We take 8 crystals of space group C2 that contain phosphorus and compare their longitudinal speed of sound and formation energy, calculated with SevenNet-l3i5 using SevenNet.

```json
[
  {"crystal": "Cu3Si2GeP6", "longitudinal speed of sound (km/s)": 5.744, "formation energy (eV/atom)": -0.139},
  {"crystal": "Zn2Ge2AsP3", "longitudinal speed of sound (km/s)": 4.964, "formation energy (eV/atom)": -0.206},
  {"crystal": "Ga3In2P5", "longitudinal speed of sound (km/s)": 5.132, "formation energy (eV/atom)": -0.340},
  {"crystal": "CdAu3P6", "longitudinal speed of sound (km/s)": 3.363, "formation energy (eV/atom)": -0.124},
  {"crystal": "Sb2AsPO10", "longitudinal speed of sound (km/s)": 5.521, "formation energy (eV/atom)": -1.483},
  {"crystal": "Zn2Ge2As3P", "longitudinal speed of sound (km/s)": 4.497, "formation energy (eV/atom)": -0.186},
  {"crystal": "Mg3Si2GeP6", "longitudinal speed of sound (km/s)": 6.276, "formation energy (eV/atom)": -0.343},
  {"crystal": "Au2AsPO8", "longitudinal speed of sound (km/s)": 2.840, "formation energy (eV/atom)": -0.999}
]
```

The highest longitudinal speed of sound belongs to Mg3Si2GeP6, at 6.276 km/s, and the lowest longitudinal speed of sound to Au2AsPO8, at 2.840 km/s. Knowing the longitudinal speed of sound here tells you little about the formation energy. Averaged over the 4 crystals that contain germanium, the longitudinal speed of sound is 5.370 km/s, against 4.214 km/s for the rest.